For 12 crystals of space group P6_3/mmc that contain selenium, we calculated the band gap and mean nearest-neighbour distance with r2SCAN in GPAW 26.7.0, and the results are collected below. The mean atomic mass depends only on the formula, so it is not an outcome of the calculations.

```
crystal  mean atomic mass (u)  band gap (eV)  mean nearest-neighbour distance (Å)
LiSe                       43           0.49                               2.5889
NaAuSe                    100           0.00                               2.7958
LiTaSe2                    86           0.80                               2.6297
GaSe                       74           0.00                               2.6585
GaInSe3                    84           0.00                               2.5946
TlSe                      142           0.00                               2.9082
CdSe                       96           0.70                               2.6529
CuSe                       71           0.00                               2.3712
Zr2SeC                     68           0.00                               2.4529
Cs3AuSe                   135           2.06                               3.5404
PbSe                      143           1.43                               2.9834
MgSe2                      61           0.24                               2.4961
```

There is a general tendency here: where the mean atomic mass is higher, the mean nearest-neighbour distance is usually larger as well. Comparing CuSe and LiSe shows an exception. The mean atomic mass is higher for CuSe (71 u) than for LiSe (43 u). The mean nearest-neighbour distance, however, is smaller for CuSe (2.3712 Å) than for LiSe (2.5889 Å). Of all the entries, Cs3AuSe comes out with the largest mean nearest-neighbour distance (3.5404 Å) and CuSe with the smallest mean nearest-neighbour distance (2.3712 Å).